Calculated formation energy and mean nearest-neighbour distance for crystals of space group Amm2

The table lists formation energy and mean nearest-neighbour distance for 11 crystals of space group Amm2, calculated at the HSE06 level with the unnamed plane-wave code. Mean atomic masses are taken from the formulas, not from the calculations.

| crystal | formation energy (eV/atom) | mean atomic mass (u) | mean nearest-neighbour distance (Å) |
|---|---|---|---|
| Al3CoNiCu | -0.25 | 43.7 | 2.383 |
| Al3NiCuRh | -0.60 | 51.0 | 2.440 |
| Ta5Mo3N8 | -0.80 | 81.5 | 2.176 |
| BaNb6O16 | -2.81 | 41.3 | 1.953 |
| Zr5HfAl2N2 | -1.08 | 71.7 | 2.381 |
| ZrW2MoN2 | -0.36 | 97.1 | 2.055 |
| In3Ag5 | -0.06 | 110.5 | 2.944 |
| Nb6PbO16 | -2.61 | 44.4 | 1.947 |
| Ti2Pd3MoGe3 | -0.59 | 81.0 | 2.527 |
| ZrTiW2N2 | -0.65 | 89.1 | 2.031 |
| ZrHfTiAlN | -1.04 | 71.7 | 2.296 |

In3Ag5 has the highest formation energy in the table (-0.06 eV/atom), and BaNb6O16 has the lowest formation energy (-2.81 eV/atom). Crystals with a larger mean nearest-neighbour distance mostly have a higher formation energy as well, though not without exception. Zr5HfAl2N2 and ZrW2MoN2 go against this tendency: Zr5HfAl2N2 has the larger mean nearest-neighbour distance (2.381 Å against 2.055 Å), yet its formation energy is lower (-1.08 eV/atom against -0.36 eV/atom).